# Crystals that contain lanthanum: densities of states near the Fermi level

Here are 7 crystals that contain lanthanum with their densities of states near the Fermi level. The values were calculated with optB88-vdW, using SIESTA 5.4.2. Before these calculations, the structures were relaxed with r2SCAN, which is a different method from the one used for the values here. The mean atomic mass is not a result of the calculations. It follows directly from the formula.

| crystal | structure | DOS within 0.2 eV of the Fermi level (states/eV per atom) | mean atomic mass (u) |
|---|---|---|---|
| LiLaRu2O6 | Imm2 | 0.757 | 44.4 |
| NaLaRu2O6 | Imm2 | 0.633 | 46.0 |
| KLaRu2O6 | Imm2 | 0.531 | 47.6 |
| LaGa5Co | P4/mmm | 0.366 | 78.1 |
| LaYPt4Si4 | Cmmm | 0.365 | 112.0 |
| LaGa5Ir | P4/mmm | 0.318 | 97.1 |
| La2CuO4 | I4/mmm | 0.176 | 57.9 |

There is a tendency for a higher mean atomic mass to go with a lower density of states near the Fermi level. It is a tendency, not a strict rule. An example that does not fit is LaYPt4Si4, whose mean atomic mass of 112.0 u is higher than the 57.9 u of La2CuO4, while its density of states near the Fermi level, at 0.365 states/eV per atom, is higher than the 0.176 states/eV per atom of La2CuO4. The density of states near the Fermi level is highest for LiLaRu2O6 (0.757 states/eV per atom) and lowest for La2CuO4 (0.176 states/eV per atom).